We ran PBEsol calculations in Quantum ESPRESSO 7.5 for 14 films that contain lead. The table shows the resulting minimum direct gap, electron affinity, surface energy and ionisation energy.

| crystal | crystal structure | film | minimum direct gap (eV) | electron affinity (eV) | surface energy (J/m²) | ionisation energy (eV) |
|---|---|---|---|---|---|---|
| Sn3PbO8(010) | Cmmm | 10.3 Å | 0.4 | 6.90 | 1.0 | 7.24 |
| SnPbTeSe(11-20) | R3m | 6.6 Å | 0.6 | 4.09 | 0.5 | 4.43 |
| BaPbS2(11-20) | R-3m | 6.5 Å | 0.6 | 3.01 | 0.7 | 3.62 |
| Pb5Te2Se2S(010) | R3m | 6.6 Å | 0.7 | 4.07 | 0.5 | 4.58 |
| PbSe(001) | rock salt | 18.3 Å | 0.7 | 3.80 | 0.2 | 4.47 |
| Pb3SeS2(10-10) | P-3m1 | 14.6 Å | 0.7 | 4.07 | 0.5 | 4.76 |
| Pb5TeS4(110) | I4/m | 6.7 Å | 0.8 | 3.47 | 0.4 | 4.25 |
| BaSn2PbS4(010) | C2/m | 10.5 Å | 0.9 | 3.08 | 0.5 | 3.90 |
| Pb2TeS(11-20) | P3m1 | 8.6 Å | 1.0 | 3.89 | 0.3 | 4.49 |
| CdPbSeS(11-20) | R3m | 8.0 Å | 1.9 | 3.43 | 0.3 | 4.97 |
| CsPbBr3(100) | I4/mcm | 8.1 Å | 2.6 | 3.51 | 0.1 | 6.06 |
| MgPbSeS(11-20) | R3m | 4.0 Å | 2.7 | 2.85 | 0.3 | 5.33 |
| WPbO4(001) | I4_1/a | 11.9 Å | 3.1 | 4.05 | 0.3 | 7.10 |
| PbF2(001) | P4_12_12 | 12.1 Å | 4.3 | 2.31 | 0.3 | 6.46 |

PbF2(001) has the largest minimum direct gap, at 4.3 eV. Sn3PbO8(010) has the smallest minimum direct gap, at 0.4 eV. In most cases, the crystal with the larger minimum direct gap has the lower surface energy. The trend fails for BaSn2PbS4(010) and PbSe(001). BaSn2PbS4(010) has the larger minimum direct gap of the two, 0.9 eV against 0.7 eV. Still, its surface energy is higher, at 0.5 J/m² against 0.2 J/m². PbF2(001) and CsPbBr3(100) break the trend too. The minimum direct gap is 4.3 eV for PbF2(001) and 2.6 eV for CsPbBr3(100), so it is larger for PbF2(001). The surface energy is 0.3 J/m² for PbF2(001) and 0.1 J/m² for CsPbBr3(100), so PbF2(001)'s surface energy is higher. The 3 crystals that contain tin have a mean minimum direct gap of 0.6 eV. For the others, the mean is 1.7 eV.